The table lists mean nearest-neighbour distance and maximum zone-centre phonon frequency without LO shift for 15 crystals of three elements, calculated with PBE+U in SIESTA 5.4.2. Mean atomic masses follow from the chemical formulas and are not results of the calculations.

```
crystal                    mean nearest-neighbour distance (Å)  mean atomic mass (u)  max. phonon at Γ, no LO shift (cm⁻¹)
TiSiO4 (F-43m)                                            1.67                    23                                1041.1
Ti2GeO6 (C2)                                              1.81                    29                                 898.4
TiSiO4 (Cmmm)                                             1.85                    23                                 829.4
MgTiO3 (R3c)                                              1.94                    24                                 747.5
ZrGeO4 (Cmmm)                                             1.98                    38                                 751.6
LiCoO2 (R-3m)                                             1.98                    24                                 589.4
NaNiO2 (C2/m)                                             2.04                    28                                 583.4
NaCoO2 (R-3m)                                             2.06                    28                                 585.4
MgTiO3 (cubic perovskite)                                 2.09                    24                                 645.0
CoAgO2 (R-3m)                                             2.10                    50                                 575.5
K2NiO2 (I4/mmm)                                           2.14                    34                                 789.7
NaAuO2 (C2/m)                                             2.14                    63                                 544.2
SrTiO3 (cubic perovskite)                                 2.15                    37                                 530.9
HfNF (half-Heusler)                                       2.25                    70                                 531.5
ZrNF (half-Heusler)                                       2.26                    41                                 500.8
```

In most cases, the mean nearest-neighbour distance decreases as the maximum zone-centre phonon frequency without LO shift increases. An exception: the maximum zone-centre phonon frequency without LO shift of K2NiO2 is higher than that of NaNiO2 (789.7 cm⁻¹ against 583.4 cm⁻¹), whereas its mean nearest-neighbour distance is larger (2.14 Å against 2.04 Å). The maximum zone-centre phonon frequency without LO shift is highest for TiSiO4 (F-43m), at 1041.1 cm⁻¹, and lowest for ZrNF, at 500.8 cm⁻¹.